The table below gives calculated density, lattice parameter c and mean nearest-neighbour distance for 9 crystals of the CdI2 type that contain sulfur, obtained with rVV10 as implemented in the unnamed plane-wave code. Mean atomic mass depends only on the formula, so it is listed as given rather than computed.

```
crystal	density (g/cm³)	c (Å)	mean nearest-neighbour distance (Å)	mean atomic mass (u)
TaS2	6.8	5.95	2.4983	81.7
NbS2	4.4	5.92	2.5052	52.3
HfS2	5.9	5.85	2.5692	80.9
SnS2	4.3	5.84	2.6241	60.9
VS2	3.6	5.82	2.3744	38.4
TiS2	3.2	5.72	2.4436	37.3
CrS2	3.6	5.39	2.3701	38.7
PtS2	7.5	5.03	2.4335	86.4
NiS2	4.2	4.79	2.2946	40.9
```

At 7.5 g/cm³, the density of PtS2 is the highest in the table, whereas that of TiS2, at 3.2 g/cm³, is the lowest. As a rule, though not without exception, a higher density is accompanied by a higher mean atomic mass in this set. The trend does not hold for NbS2 and SnS2. Although NbS2 has the higher density of the two (4.4 g/cm³ versus 4.3 g/cm³), its mean atomic mass of 52.3 u is lower than that of SnS2 (60.9 u). Moving down the group in the series VS2 3.6 g/cm³, NbS2 4.4 g/cm³, TaS2 6.8 g/cm³, the density goes up with each step.